The table lists the elastic constant C11 and Poisson's ratio of 6 crystals of space group R3 that contain silicon, calculated with GFN1-xTB in tblite 0.8.0. Only the mean atomic mass is not a calculated value. It is derived from the formula.

```
crystal,mean atomic mass (u),C11 (GPa),Poisson's ratio
Co6PdPtSi8,54.99,236,0.347
Co3RhSi4,49.01,265,0.336
Co3PdSi4,49.44,243,0.349
Si6Ge7Sn,56.83,131,0.290
Si5SnC6,27.60,367,0.243
Co3IrSi4,60.17,262,0.336
```

Of all entries, Si5SnC6 reaches the highest elastic constant C11 with 367 GPa, while Si6Ge7Sn stays at 131 GPa, the lowest value listed. Sorting by elastic constant C11 roughly reverses the order by mean atomic mass: a higher elastic constant C11 mostly goes with a lower mean atomic mass. Co3IrSi4 goes against this tendency. Its elastic constant C11 is higher than that of Co6PdPtSi8 (262 GPa against 236 GPa), yet its mean atomic mass is higher (60.17 u against 54.99 u).